For each of 7 crystals of space group R3m that contain platinum, the transverse speed of sound, elastic constant C44 and minimum optical phonon frequency were calculated with SevenNet-l3i5, using SevenNet, and are entered in the table.

```
crystal,transverse speed of sound (km/s),C44 (GPa),min. optical phonon at Γ (cm⁻¹)
Co2NiPtSi8,2.18,28.11,46
Cu2AgPt,1.96,32.04,51
NiPtRu2Si8,1.71,36.10,50
CoCu2Pt,2.27,46.70,59
Al2Cu2Pt,2.34,48.76,75
Cu2PtRh,2.17,49.40,65
Cu2PtIr,2.15,50.68,60
```

Cu2PtIr has the highest elastic constant C44, at 50.68 GPa. Co2NiPtSi8 has the lowest, at 28.11 GPa. In crystals whose elastic constant C44 is higher, the minimum optical phonon frequency is mostly higher. The trend fails for Cu2PtIr and Al2Cu2Pt. Although the elastic constant C44 of Cu2PtIr is higher (50.68 GPa, against 48.76 GPa), its minimum optical phonon frequency is lower, at 60 cm⁻¹ against 75 cm⁻¹.